## Table of formation energy, volume per atom and net spin moment per atom for crystals that contain cobalt

The formation energy, volume per atom and net spin moment per atom shown here for 8 crystals that contain cobalt are calculated values. The unnamed code was used, with r2SCAN as the method. The mean atomic mass column is obtained from the formula alone, not from the calculations.

```
crystal             formation energy (eV/atom)  mean atomic mass (u)  volume per atom (Å³)  net moment per atom (μB)
TiCoF6 (P4/mmm)                          -3.08                    28                 14.57                       0.4
CoSnF6 (Fm-3m)                           -2.46                    36                 15.78                       0.4
Co8BC3 (C2/m)                             0.17                    43                  9.14                       0.5
Al2CoNi5 (I4/mmm)                        -0.37                    51                 11.06                       0.4
Mn3AlCo4 (Im-3m)                         -0.26                    53                 11.40                       1.5
Cs2CoNiCl6 (P-3m1)                       -1.61                    60                 27.00                       0.5
Co5Rh (Pmm2)                              0.01                    66                 11.35                       1.6
FeCoRuGe (P3m1)                          -0.21                    72                 12.49                       1.3
```

A tendency can be seen for the mean atomic mass to be higher in crystals whose net spin moment per atom is larger. Co8BC3 and Al2CoNi5 go against this. Although the net spin moment per atom of Co8BC3 (0.5 μB) is larger than that of Al2CoNi5 (0.4 μB), a lower mean atomic mass is obtained for Co8BC3: 43 u against 51 u.